For 16 crystals of four elements, the minimum direct gaps were calculated at the LDA level using CP2K. The results are collected in the following table. All structures had been relaxed with PBE before these calculations were made. The mean atomic mass follows from the formula alone and is not computed.

```
crystal      structure  minimum direct gap (eV)  mean atomic mass (u)
Na4ZrCO6            C2                     3.32                 24.27
ScAlBi2O6           R3                     3.23                 58.59
LaAl2BiO6       P4/mmm                     2.95                 49.78
LaScAl2O6        I-42m                     2.93                 33.38
CsTlICl           P4mm                     2.57                124.91
VGaSb4O10           Cm                     2.19                 47.98
Mg2GaInO5     P6_3/mmc                     1.87                 34.79
Mg6Te2SeS3        P31m                     1.56                 48.02
Sc2GaInN4        I-4m2                     1.56                 41.31
AlInCu2O4        P-3m1                     1.17                 41.61
Sc8AlInN10        R-3m                     1.06                 32.08
Zn2GaInO5     P6_3/mmc                     1.01                 43.92
ZnCdSn2O6           R3                     0.97                 51.12
ScInCu2O4        P-3m1                     0.89                 43.86
AlNi2SbO6           R3                     0.60                 36.21
BiSb3Te4Se2         Cm                     0.44                124.26
```

Within this set, the minimum direct gap does not follow the mean atomic mass in any clear way. Compare CsTlICl and BiSb3Te4Se2. Their mean atomic masses are close (124.91 u and 124.26 u), while their minimum direct gaps are not (2.57 eV and 0.44 eV).